Calculated surface energy, work function and density of states near the Fermi level of films with (110) faces

All entries in the table come from PBE calculations in CP2K 2026.2 and give the surface energy, work function and density of states near the Fermi level of 14 films with (110) faces.

| crystal | crystal structure | film | surface energy (J/m²) | work function (eV) | DOS within 0.2 eV of the Fermi level (states/eV per atom) |
|---|---|---|---|---|---|
| HfTaSi(110) | Fmmm | 4.5 Å | 2.23 | 4.122 | 0.75 |
| LaIr2As2(110) | P4/nmm | 4.3 Å | 0.88 | 3.398 | 0.40 |
| BaHfZn2(110) | P4/mmm | 9.9 Å | 0.58 | 2.483 | 0.81 |
| AlGaCoRu(110) | P4mm | 6.3 Å | 1.86 | 4.872 | 1.12 |
| Li2PtSb(110) | F-43m | 6.7 Å | 0.75 | 4.119 | 0.56 |
| VB(110) | rock salt | 6.1 Å | 4.01 | 4.334 | 1.00 |
| AgSe(110) | zinc blende | 4.2 Å | 0.25 | 5.807 | 1.15 |
| W2Mo5(110) | C2/m | 8.7 Å | -260.41 | 4.356 | 0.88 |
| Zr2HfCN2(110) | I4mm | 6.9 Å | 1.53 | 2.795 | 0.24 |
| InAuSn(110) | I4mm | 9.3 Å | 0.28 | 4.223 | 0.50 |
| LuH2(110) | fluorite | 7.0 Å | 1.25 | 1.884 | 0.23 |
| HfPd2(110) | I4/mmm | 7.3 Å | 1.53 | 4.235 | 0.56 |
| Ti2AlGa(110) | Pmmm | 9.3 Å | 1.63 | 4.355 | 1.12 |
| LuAlNiRe(110) | F-43m | 6.7 Å | 1.49 | 3.764 | 1.01 |

Knowing the surface energy of a crystal here says little about its density of states near the Fermi level. Of all entries, VB(110) has the highest surface energy, at 4.01 J/m², and W2Mo5(110) the lowest surface energy, at -260.41 J/m².